Calculated minimum direct gap and mean nearest-neighbour distance of crystals of space group Pmc2_1

For 6 crystals of space group Pmc2_1, the table gives the minimum direct gap and mean nearest-neighbour distance as calculated with rev-vdW-DF2 in Quantum ESPRESSO. The formula gives the mean atomic mass, so no calculation enters it.

| crystal | minimum direct gap (eV) | mean atomic mass (u) | mean nearest-neighbour distance (Å) |
|---|---|---|---|
| Sn2SeS | 0.845 | 87 | 2.694 |
| PbSnS2 | 1.008 | 98 | 2.669 |
| SrGeS2 | 1.009 | 56 | 2.528 |
| GePbS2 | 1.262 | 86 | 2.511 |
| GeSnO2 | 1.749 | 56 | 1.990 |
| WCl2O2 | 1.969 | 57 | 1.987 |

Without exception, the crystal with the next larger minimum direct gap has the next smaller mean nearest-neighbour distance.